This table collects calculated Fermi velocity and density of states near the Fermi level for 11 crystals that contain selenium, obtained with LDA as implemented in VASP. Structural relaxation preceded the calculations and was done with PBEsol. Mean atomic masses were obtained from the formulas, not from the calculations.

```
crystal   structure  mean Fermi velocity (×10⁵ m/s)  DOS within 0.2 eV of the Fermi level (states/eV per atom)  mean atomic mass (u)
MnSe      NiAs type                             3.5                                                        0.9                    67
FeSe      NiAs type                             2.7                                                        1.1                    67
ZnCuSe2         R3m                             4.6                                                        0.5                    72
InCuSeS         R3m                             4.3                                                        0.5                    72
TiSnSe         P3m1                             4.0                                                        0.6                    82
InAgSeS         R3m                             4.1                                                        0.3                    83
MnHgSeS         R3m                             2.7                                                        0.5                    92
GaAgTeSe       P3m1                             6.5                                                        0.4                    96
InAuSeS         R3m                             5.7                                                        0.5                   106
CdSnTeSe        R3m                             5.5                                                        0.2                   109
PtTeSe         P3m1                             5.4                                                        0.3                   134
```

Across the table, density of states near the Fermi level and mean atomic mass tend to move in opposite directions: where the density of states near the Fermi level is higher, the mean atomic mass is mostly lower. One case against the tendency: InAuSeS, with a higher density of states near the Fermi level than InAgSeS (0.5 states/eV per atom against 0.3 states/eV per atom), has a mean atomic mass of 106 u, which is higher than the 83 u of InAgSeS. The 3 crystals that contain tellurium have a mean density of states near the Fermi level of 0.3 states/eV per atom, while the others average 0.6 states/eV per atom. Down one group of the periodic table, the density of states near the Fermi level does not change in one direction throughout: InCuSeS 0.5 states/eV per atom, InAgSeS 0.3 states/eV per atom, InAuSeS 0.5 states/eV per atom.